Table of substitution energy, distance to the site's neighbours and maximum gap near the Fermi level for gallium-doped crystals

The table below lists the substitution energy, distance to the site's neighbours and maximum gap near the Fermi level of 13 gallium-doped crystals, as calculated with r2SCAN in the unnamed plane-wave code.

| crystal | crystal structure | defect | substitution energy (eV) | mean distance to neighbours (Å) | max. gap near the Fermi level (eV) |
|---|---|---|---|---|---|
| MgZn3O4 | Cm | Ga-doped, −2.4% biaxial strain in the (11-20) plane, cell of 32 atoms | 0.247 | 1.88 | 1.393 |
| Mg3Zn5O8 | Cm | Ga-doped, cell of 32 atoms | 0.322 | 1.88 | 1.961 |
| AlN | wurtzite | Ga-doped, +2.4% biaxial strain in the (0001) plane, cell of 72 atoms | 1.930 | 1.97 | 4.249 |
| Mg3ZnO4 | P2/m | Ga-doped, cell of 32 atoms | 1.866 | 2.11 | 3.063 |
| CuSbS2 | Pnma | Ga-doped, cell of 32 atoms | -0.634 | 2.21 | 0.941 |
| Cu2ZnSnS4 | I-4 | Ga-doped, cell of 40 atoms | 1.237 | 2.31 | 0.451 |
| CdCu2GeSe4 | I-42m | Ga-doped, cell of 32 atoms | -0.871 | 2.42 | 0.266 |
| MgSnAsP | I2_12_12_1 | Ga-doped, cell of 32 atoms | 0.416 | 2.43 | 1.438 |
| ZnSnAs2 | I-42d | Ga-doped, cell of 32 atoms | -0.069 | 2.47 | 0.418 |
| ZnCu2SiSe4 | I-4 | Ga-doped, cell of 32 atoms | 1.556 | 2.56 | 0.783 |
| CdBr2 | – | Ga-doped, sheet, cell of 36 atoms | 1.532 | 2.77 | 2.023 |
| Mg2SnSe3 | Immm | Ga-doped, cell of 30 atoms | 0.015 | 2.85 | 0.786 |
| Sc2GeTe4 | I-4m2 | Ga-doped, cell of 35 atoms | -0.231 | 2.98 | 0.465 |

The smallest maximum gap near the Fermi level was calculated for Ga-doped CdCu2GeSe4, 0.266 eV, whereas Ga-doped AlN reaches the largest maximum gap near the Fermi level in the set, 4.249 eV. When the crystals are compared in pairs, the one with the larger maximum gap near the Fermi level usually also has the higher substitution energy. A counterexample is Ga-doped Mg3Zn5O8, whose maximum gap near the Fermi level (1.961 eV) is larger than that of Ga-doped ZnCu2SiSe4 (0.783 eV) but whose substitution energy (0.322 eV) is lower than the value for Ga-doped ZnCu2SiSe4 (1.556 eV).

The defect energies are for neutral defects, with atoms exchanged with the pure elements.